I calculated the effective electron mass and mean nearest-neighbour distance of 8 crystals of four elements with HSE06+D3(BJ), using the unnamed plane-wave code, and collect the results in the table below.

| crystal | electron mass (mₑ) | mean nearest-neighbour distance (Å) |
|---|---|---|
| GaInSeS2 (Cmc2_1) | 0.2 | 2.341 |
| AlGa2InO6 (Cm) | 0.3 | 1.865 |
| La2SeCl2F2 (R-3m) | 0.6 | 2.667 |
| SeC2S2N2 (Pnma) | 0.8 | 1.456 |
| As2TeH4C (P2_1/c) | 0.9 | 1.594 |
| H4C9N2O (C2/m) | 1.4 | 1.197 |
| PH13C16O2 (P-1) | 2.2 | 1.183 |
| H4C4NO (C2/c) | 2.3 | 1.114 |

I observe a general tendency for the mean nearest-neighbour distance to be smaller in crystals whose effective electron mass is larger, with some exceptions. This does not hold for La2SeCl2F2 and GaInSeS2. Although La2SeCl2F2 has the larger effective electron mass (0.6 mₑ against 0.2 mₑ), its mean nearest-neighbour distance (2.667 Å) is larger than that of GaInSeS2 (2.341 Å). At 2.667 Å, the mean nearest-neighbour distance of La2SeCl2F2 is the largest in the table. The smallest mean nearest-neighbour distance, 1.114 Å, belongs to H4C4NO.